**Table: elastic constant C11 and longitudinal speed of sound of crystals that contain rubidium**

This entry records the elastic constant C11 and longitudinal speed of sound of 10 crystals that contain rubidium. The values came from MACE-MPA-0 calculations run in MACE.

```
crystal	C11 (GPa)	longitudinal speed of sound (km/s)
RbLaSn2O6 (P4/mmm)	255.80	6.2
RbRu2BiO6 (P4/mmm)	206.22	5.6
Rb2KTa2NbO9 (P3m1)	200.89	4.7
RbAsO3 (cubic perovskite)	189.03	6.2
RbMnF3 (cubic perovskite)	94.11	4.9
RbCa4AsO3 (P-6m2)	85.99	4.2
RbPt2S3 (R-3m)	82.25	2.7
RbOs2Se6 (Fd-3m)	58.87	3.1
Rb2Ca2SbAs (P4mm)	43.46	3.3
Rb3I2Br (P-3m1)	16.45	2.2
```

A higher elastic constant C11 tended to go with a higher longitudinal speed of sound in this table. RbPt2S3 and Rb2Ca2SbAs were one exception. Although RbPt2S3 had the higher elastic constant C11 (82.25 GPa, against 43.46 GPa for Rb2Ca2SbAs), its longitudinal speed of sound of 2.7 km/s was lower than the 3.3 km/s of Rb2Ca2SbAs.